**Calculated bulk modulus and elastic constant C11 of crystals that contain selenium**

This table gives the bulk modulus and elastic constant C11 of 10 crystals that contain selenium as calculated with PET-OMAD-S in UPET.

```
crystal       structure  bulk modulus (GPa)  C11 (GPa)
CdPtTeSe         P4/mmm                97.2        138
Be3CdSe2S2         P3m1                72.4        118
MgCdSeS             R3m                70.5        119
Cd3TeSe2          P-3m1                61.9         92
ZnCd2HgSe2S2        R3m                57.5         85
Hg8SeS7            P3m1                56.7         76
MgHg3Se2S2         P3m1                51.8         70
GaIn2Se3          P-3m1                48.9         78
GeSn2Te2Se         P3m1                37.9         72
Na2Se             Pn-3m                11.7         14
```

In the bulk modulus column, the top value is found for CdPtTeSe and the bottom value for Na2Se, 97.2 GPa and 11.7 GPa respectively. Crystals with a higher bulk modulus tend to have a higher elastic constant C11 as well. The bulk modulus of Be3CdSe2S2 is higher than that of MgCdSeS, 72.4 GPa compared with 70.5 GPa, and still its elastic constant C11 is lower: 118 GPa for Be3CdSe2S2, 119 GPa for MgCdSeS. For the 5 crystals that contain cadmium, the bulk modulus averages 71.9 GPa. The others average 41.4 GPa.